**Crystals that contain beryllium and their calculated minimum direct gaps**

What you see in the table are the minimum direct gaps of 9 crystals that contain beryllium, calculated with HSE06@PBE using GPAW. Before any of this, the structures had already been relaxed with PBE+D3(BJ). Keep in mind that the mean atomic mass comes from the formula, not from the calculations.

| crystal | structure | minimum direct gap (eV) | mean atomic mass (u) |
|---|---|---|---|
| BeI2 | Ibam | 4.84 | 87.6 |
| BeIBr | Ima2 | 5.47 | 71.9 |
| BeCl2 | fluorite | 3.18 | 26.6 |
| BeBr2 | Ibam | 6.64 | 56.3 |
| BeCl2 | Ibam | 8.13 | 26.6 |
| BeBrCl | Ima2 | 7.05 | 41.5 |
| BeSnS2 | Cm | 2.89 | 48.0 |
| Be3CS | P3m1 | 2.88 | 14.2 |
| BeCl2 | CdI2 type | 7.68 | 26.6 |

If you look for a relation between the mean atomic mass and the minimum direct gap here, you won't find a clear one. In the series BeCl2 (Ibam) 8.13 eV, BeBr2 6.64 eV, BeI2 4.84 eV we swap one element for the next one down its group, and each swap lowers the minimum direct gap.